### Maximum atomic spin moment and maximum gap near the Fermi level of point defects in crystals that contain oxygen

The table below lists the maximum atomic spin moment and maximum gap near the Fermi level of 10 point defects in crystals that contain oxygen. All values were calculated with LDA in CP2K 2026.2. For the relaxation of the crystal structures, PBE was used, a different method from the one behind these values.

```
crystal    crystal structure                                                                defect  max. spin moment of an atom (μB)  max. gap near the Fermi level (eV)
La2O3                   Ia-3                                            Ti-doped, cell of 40 atoms                              0.88                                 3.1
YAlO3                    R32                                           Y vacancy, cell of 39 atoms                              0.44                                 3.8
Mg2TiGeO6                 R3                                   Mg-on-Ti antisite, cell of 40 atoms                              0.23                                 3.1
Y2SiGeO7                  Cm                                             F-doped, cell of 33 atoms                              0.52                                 2.8
NaAlO2                  R-3m  Pb-doped, +1.2% biaxial strain in the (0001) plane, cell of 28 atoms                              0.44                                 2.2
PbTiO3                  P4mm                                            Ga-doped, cell of 30 atoms                              0.67                                 1.2
TiZnO3                   R-3                                            Bi-doped, cell of 40 atoms                              0.19                                 1.6
AlGaO3                   R-3                                                                25% Zn                              0.14                                 2.9
InGaZnO4                 R3m                                   Zn-on-Ga antisite, cell of 28 atoms                              0.20                                 1.0
Sc2O3                   R-3c                                                              3.57% Pb                              0.36                                 2.2
```

Comparing the maximum atomic spin moment with the maximum gap near the Fermi level does not show a clear pattern in this table.